**Table of shear modulus, bulk modulus and band gap for crystals of space group Fm-3m that contain magnesium**

This table holds calculated shear modulus, bulk modulus and band gap for 6 crystals of space group Fm-3m that contain magnesium. The method is PBEsol, the program SIESTA.

| crystal | shear modulus (GPa) | bulk modulus (GPa) | band gap (eV) |
|---|---|---|---|
| LiMg3 | 21.49 | 33.8 | 0.000 |
| LaMg3 | 27.77 | 38.7 | 0.000 |
| Li3Mg | 7.08 | 19.6 | 0.000 |
| Mg6SiTe2C | 31.59 | 54.4 | 0.720 |
| Cs2MgZnF6 | 42.89 | 74.4 | 5.499 |
| K2MgZnF6 | 44.11 | 77.1 | 5.831 |

Crystals with a larger band gap mostly have a higher bulk modulus as well.